**Density, mean nearest-neighbour distance and band gap in a set of crystals that contain cadmium**

For 9 crystals that contain cadmium the calculated density, mean nearest-neighbour distance and band gap are given below. The calculations used r2SCAN and were run in VASP 6.6.1. The mean atomic mass is not a calculated result. It follows directly from the formula.

| crystal | mean atomic mass (u) | density (g/cm³) | mean nearest-neighbour distance (Å) | band gap (eV) |
|---|---|---|---|---|
| Ti3CdC (Pm-3m) | 53.60 | 5.9 | 2.2886 | 0.0 |
| ZnCd2HgTe4 (Pm) | 125.15 | 6.2 | 2.7492 | 0.8 |
| Ga2CdSnAs4 (I-42m) | 83.78 | 5.5 | 2.5173 | 0.2 |
| Cd7Si (P4/mmm) | 101.87 | 8.0 | 3.0867 | 0.0 |
| CdAg (Fd-3m) | 110.14 | 9.7 | 2.9053 | 0.0 |
| Cd3HgAs8 (C222) | 94.77 | 6.2 | 2.5357 | 0.2 |
| BaCdSbF (P4/nmm) | 97.62 | 6.2 | 2.8110 | 0.6 |
| Be3CdSe4 (P-43m) | 56.92 | 4.7 | 2.3215 | 3.2 |
| Be3Cd3SeS5 (P3m1) | 50.29 | 4.1 | 2.2429 | 2.1 |

The mean nearest-neighbour distance is largest for Cd7Si, with 3.0867 Å, and smallest for Be3Cd3SeS5, with 2.2429 Å. Crystals with a larger mean nearest-neighbour distance tend to have a higher density as well, though not in every case. Ga2CdSnAs4 and Ti3CdC go against this tendency. Ga2CdSnAs4 has the larger mean nearest-neighbour distance (2.5173 Å against 2.2886 Å), yet its density is lower (5.5 g/cm³ against 5.9 g/cm³).